We calculate the change in volume per atom and distance to the site's neighbours of 15 carbon-doped crystals that contain phosphorus with PBEsol, using the unnamed plane-wave code, and collect the values in the table below.

| crystal | crystal structure | defect | change in volume (%) | mean distance to neighbours (Å) |
|---|---|---|---|---|
| AlGa3P2N2 | Cm | C-doped, cell of 32 atoms | 0.071 | 1.984 |
| AlGa5P6 | C222 | C-doped, cell of 24 atoms | -4.049 | 2.019 |
| TaNb3PN3 | Pm | C-doped, cell of 32 atoms | 0.295 | 2.307 |
| AlGa4P2N3 | R3m | C-doped, cell of 30 atoms | -0.468 | 2.001 |
| Ga6PN5 | Cm | C-doped, cell of 24 atoms | 0.104 | 1.957 |
| Al2Ga2As3P | P-4m2 | C-doped, cell of 32 atoms | -3.484 | 2.008 |
| Al2In2PN3 | Cm | C-doped, cell of 32 atoms | 0.446 | 1.955 |
| BaLiP | P-62m | C-doped, cell of 27 atoms | -1.766 | 3.037 |
| GaAlP2 | Pmc2_1 | C-doped, cell of 32 atoms | -3.260 | 1.997 |
| AlP | NiAs type | C-doped, −0.5% biaxial strain in the (0001) plane, cell of 72 atoms | -0.572 | 2.199 |
| Zn3P2 | P4_2/nmc | C-doped, cell of 40 atoms | -2.995 | 2.111 |
| In2AsP | P-4m2 | C-doped, cell of 32 atoms | -2.853 | 2.209 |
| K4PCl | R-3m | C-doped, cell of 24 atoms | -2.690 | 3.087 |
| Ga2AsP | Pmn2_1 | C-doped, cell of 32 atoms | -3.173 | 2.015 |
| Ga5As3P2 | R3m | C-doped, cell of 40 atoms | -2.432 | 2.051 |

The largest distance to the site's neighbours belongs to C-doped K4PCl (3.087 Å), the smallest to C-doped Al2In2PN3 (1.955 Å). Sorting by change in volume per atom leaves the distance to the site's neighbours without a recognizable pattern. For the 8 crystals that contain gallium, the mean distance to the site's neighbours comes to 2.004 Å. The remaining crystals average 2.415 Å.